Table of volume per atom, density and formation energy for crystals of space group P3m1 that contain tungsten

Using UPET 0.3.1 at the PET-OMAD-S level, we calculated the volume per atom, density and formation energy of 9 crystals of space group P3m1 that contain tungsten. The results are tabulated below. The calculations do not produce the mean atomic mass, which is determined by the formula of each crystal.

| crystal | volume per atom (Å³) | density (g/cm³) | formation energy (eV/atom) | mean atomic mass (u) |
|---|---|---|---|---|
| TiTaWC3 | 10.36 | 12.0 | −0.547 | 74.8 |
| Ta2WSi3C6 | 11.99 | 8.1 | 0.121 | 58.5 |
| HfVWC3 | 10.35 | 12.0 | −0.475 | 74.9 |
| ZrW2MoN4 | 10.38 | 12.2 | −0.718 | 76.4 |
| HfWC | 13.75 | 15.1 | −0.457 | 124.8 |
| HfTaWC3 | 11.07 | 14.5 | −0.561 | 96.6 |
| TiW | 16.24 | 11.8 | 0.274 | 115.9 |
| Ti2TaW3 | 15.99 | 14.3 | −0.059 | 138.0 |
| TaW2MoN4 | 11.90 | 12.2 | −0.392 | 87.6 |

The highest formation energy in the table belongs to TiW, at 0.274 eV/atom, and the lowest to ZrW2MoN4, at −0.718 eV/atom. Crystals with a higher formation energy generally have a larger volume per atom as well, although the trend is not without exceptions. For HfVWC3 and ZrW2MoN4 the pattern is reversed: HfVWC3 has the higher formation energy (−0.475 eV/atom vs −0.718 eV/atom) but the smaller volume per atom (10.35 Å³ vs 10.38 Å³). The mean formation energy is −0.111 eV/atom among the 3 crystals that contain titanium and −0.414 eV/atom among the rest.